In the table, 6 crystals of space group R-3m appear with their elastic constant C11, density, formation energy and Grüneisen parameter. Each value was calculated with r2SCAN in VASP.

```
crystal  C11 (GPa)  density (g/cm³)  formation energy (eV/atom)  Grüneisen parameter at 300 K
CaHgO2        98.0             6.48                      −1.918                          0.86
CoPtO2       391.2            11.56                      −1.095                          1.44
CoPdO2       343.4             7.98                      −1.098                          1.37
ScInTe2       66.0             5.57                      −1.004                          1.88
MgHgO2       156.6             7.98                      −1.704                          1.25
InBiTe2       68.2             7.13                      −0.292                          1.96
```

Of all entries, InBiTe2 had the largest Grüneisen parameter (1.96) and CaHgO2 the smallest Grüneisen parameter (0.86). The order by formation energy and the order by Grüneisen parameter were identical for every crystal in the table.